I calculated electron affinity, ionisation energy and minimum direct gap for 9 films that contain nitrogen with PBE0, using the unnamed code. The results are collected in the table below. All structures used here had first been relaxed with PBEsol.

```
crystal           crystal structure    film  electron affinity (eV)  ionisation energy (eV)  minimum direct gap (eV)
ScAlN2(110)                  P4/mmm  17.2 Å                   1.610                   4.503                    2.893
NaScZn4N4(100)                 P2/m  11.5 Å                   1.760                   4.264                    2.505
YScInN3(11-20)                 P3m1  10.0 Å                   1.904                   4.504                    2.600
Ca2VN3(001)                    C2/c  17.2 Å                   2.062                   5.461                    3.430
Sc3InN4(11-20)                 R-3m   8.0 Å                   2.404                   4.479                    2.184
ScInN2(010)                      Cm   8.9 Å                   2.445                   5.379                    2.934
Si2N2O(110)                  Cmc2_1   4.7 Å                   2.497                   8.065                    5.779
Sc2AlInN4(11-20)               R-3m   6.3 Å                   2.710                   5.062                    2.352
GaIn3N4(11-20)                  R3m   8.6 Å                   4.125                   6.157                    2.055
```

Of all the crystals, GaIn3N4(11-20) has the largest electron affinity, at 4.125 eV, and ScAlN2(110) has the smallest, at 1.610 eV. On the whole, a larger electron affinity goes with a higher ionisation energy in this table. Sc3InN4(11-20) and YScInN3(11-20) are an exception. Sc3InN4(11-20) has the larger electron affinity (2.404 eV against 1.904 eV). Yet its ionisation energy is lower, at 4.479 eV against 4.504 eV. Among the entries, 6 crystals contain scandium. Their mean electron affinity comes to 2.139 eV, while the remaining crystals give 2.895 eV.